# Band gap and effective electron mass of crystals of 5 elements

Using the unnamed code with HSE06, we obtained the band gap and effective electron mass of 9 crystals of 5 elements, listed in the table below. Unlike the other columns, the mean atomic mass comes from the formula and not from the calculations.

| crystal | structure | band gap (eV) | electron mass (mₑ) | mean atomic mass (u) |
|---|---|---|---|---|
| GaAg2BSe3S | P1 | 2.11 | 0.159 | 70.66 |
| Ba2Na4SrCaBi4 | C2/m | 0.51 | 0.061 | 110.85 |
| GaAg2BSeS3 | P1 | 2.55 | 0.201 | 58.93 |
| Ba2SrCaNb2O9 | P-3m1 | 4.50 | 0.869 | 48.81 |
| CdCuAgGeTe4 | I-4 | 0.62 | 0.070 | 108.36 |
| CdCuAgSiS4 | I-4 | 2.15 | 0.223 | 55.02 |
| AlGaCu2Te2Se2 | C2 | 1.54 | 0.144 | 79.62 |
| Cu4Se3C4SN4 | R3m | 3.18 | 0.471 | 39.20 |
| CdCu2SnSe2S2 | Fmm2 | 0.93 | 0.121 | 72.53 |

The table shows a tendency for the effective electron mass to rise along with the band gap. An exception appears between GaAg2BSeS3 (band gap 2.55 eV, effective electron mass 0.201 mₑ) and CdCuAgSiS4 (band gap 2.15 eV, effective electron mass 0.223 mₑ). The band gap is larger for GaAg2BSeS3, but its effective electron mass is smaller. No crystal in the table exceeds the effective electron mass of Ba2SrCaNb2O9, and none falls below that of Ba2Na4SrCaBi4.